**Crystals of space group P-4m2 that contain carbon: maximum zone-centre phonon frequency without LO shift, lattice parameter a, bulk modulus and density**

For 7 crystals of space group P-4m2 that contain carbon we computed the maximum zone-centre phonon frequency without LO shift, lattice parameter a, bulk modulus and density with r2SCAN in the unnamed code, and the results are collected in the table.

```
crystal	max. phonon at Γ, no LO shift (cm⁻¹)	a (Å)	bulk modulus (GPa)	density (g/cm³)
GePb2C	431.39	4.082	58.17	8.29
GeSn2C	479.24	3.930	80.25	6.11
GePb4C3	493.40	3.876	69.73	8.93
GeSn4C3	574.49	3.750	104.38	6.45
Si3C	628.34	3.429	132.42	2.72
TaNbC2	720.63	3.411	225.87	8.82
TaSiC2	725.50	3.221	204.88	7.84
```

A higher maximum zone-centre phonon frequency without LO shift is usually found in the crystals with a higher bulk modulus, although not in every case. Compare GeSn2C with GePb4C3. Although GeSn2C has a higher bulk modulus (80.25 GPa versus 69.73 GPa), its maximum zone-centre phonon frequency without LO shift is lower (479.24 cm⁻¹ versus 493.40 cm⁻¹). The bulk modulus spans the range from 58.17 GPa for GePb2C to 225.87 GPa for TaNbC2. Averaged over the 4 crystals that contain germanium, the bulk modulus is 78.13 GPa. For the remaining crystals the average is 187.72 GPa.